### Computed volume per atom and orbital moment of the most magnetic element for crystals of space group P6_3/mmc

The following table gives calculated values for 6 crystals of space group P6_3/mmc. The volume per atom and orbital moment of the most magnetic element were computed with LDA, and all runs were performed with the unnamed plane-wave code.

| crystal | volume per atom (Å³) | orbital moment of the most magnetic element (μB) |
|---|---|---|
| MnNiSn | 13.72 | 0.015 |
| Mn3Sn | 12.75 | 0.003 |
| MnGaNi | 11.59 | 0.004 |
| MnNiGe | 11.51 | 0.011 |
| Mn3Ga | 10.91 | 0.002 |
| MnNiSi | 10.66 | 0.018 |

The highest orbital moment of the most magnetic element in the table belongs to MnNiSi (0.018 μB), the lowest to Mn3Ga (0.002 μB). No clear relation between orbital moment of the most magnetic element and volume per atom is apparent in this table. The orbital moment of the most magnetic element follows no uniform direction along the series MnNiSi 0.018 μB, MnNiGe 0.011 μB, MnNiSn 0.015 μB, although only one element is replaced down its group.